# Crystals that contain lead: minimum optical phonon frequency, shear modulus, bulk modulus and elastic constant C11

For 15 crystals that contain lead, I give the minimum optical phonon frequency, shear modulus, bulk modulus and elastic constant C11 below. These are calculated values, obtained with PET-OMat-S as implemented in UPET 0.3.1.

```
crystal            structure  min. optical phonon at Γ (cm⁻¹)  shear modulus (GPa)  bulk modulus (GPa)  C11 (GPa)
VCo2Pb               Heusler                            154.9                 33.8              143.27        163
RhPb               NiAs type                             98.6                 36.1              105.57        127
Si3Pb2C5                P3m1                             47.8                 94.6              141.01        276
EuPbTe2                 R-3m                             45.9                 19.3               36.49         60
Ba3Pb2O7              I4/mmm                             44.0                 53.0               90.36        167
Ge3Pb                  P-4m2                             43.0                 23.5               46.31         79
Li4InAuPb2              R-3m                             30.8                 15.2               38.86         68
Y2MnIrPb2              P-4m2                             28.4                 27.4               70.35        104
VPbAsN                  P3m1                             22.7                  9.5               78.69        150
Pb5TeS4                 R-3m                             19.1                 25.1               46.99         79
Cs2SnPbI6               P4/m                            −48.4                  6.1               14.94         19
Ca2PbN2               I4/mmm                            −52.1                 54.0               80.16        159
Ge2Pb3Se5               R-3m                            −64.6                 27.6               47.98         80
PbTiO3      cubic perovskite                           −191.0                 89.2              169.92        277
BePbS2                P4/mmm                           −364.8                 32.8               61.62        102
```

Crystals with a higher shear modulus mostly have a higher elastic constant C11 as well, though not in every case. Compare Pb5TeS4 with VPbAsN: Pb5TeS4 has the higher shear modulus (25.1 GPa versus 9.5 GPa), but an elastic constant C11 (79 GPa) that is lower than that of VPbAsN (150 GPa). The highest shear modulus in the table belongs to Si3Pb2C5, at 94.6 GPa, and the lowest to Cs2SnPbI6, at 6.1 GPa. Negative entries in this table are imaginary frequencies. They show that the structure is not stable in this form.